This table holds minimum direct gap and electron affinity of 10 films that contain selenium, each computed with WC using SIESTA 5.4.2. The crystal structures had been relaxed with PBEsol before these calculations.

```
crystal	crystal structure	film	minimum direct gap (eV)	electron affinity (eV)
Tl3AsSe3(11-20)	R3m	14.7 Å	0.865	3.69
Pb2SeS(11-20)	R-3m	8.5 Å	1.219	3.39
ZnHg3Te2Se2(010)	Cm	4.4 Å	1.843	3.42
ZnCd3Se3S(010)	Cm	4.2 Å	2.633	3.44
BiSbSe3(100)	Pnma	17.4 Å	1.038	4.30
Ga4TeSe5(010)	–	12 Å, Te at the surface	1.304	3.86
SnPb4TeSe4(11-20)	R3m	6.5 Å	0.578	4.02
Hg5SeS4(100)	I-4m2	4.2 Å	1.532	3.99
ZnCd2SeS2(100)	Imm2	8.1 Å	1.977	4.03
MgCdSeS(11-20)	R3m	8.3 Å	2.367	3.84
```

Of all entries, BiSbSe3(100) has the largest electron affinity at 4.30 eV, while Pb2SeS(11-20) has the smallest at 3.39 eV. The minimum direct gap and the electron affinity show no clear relation in this table.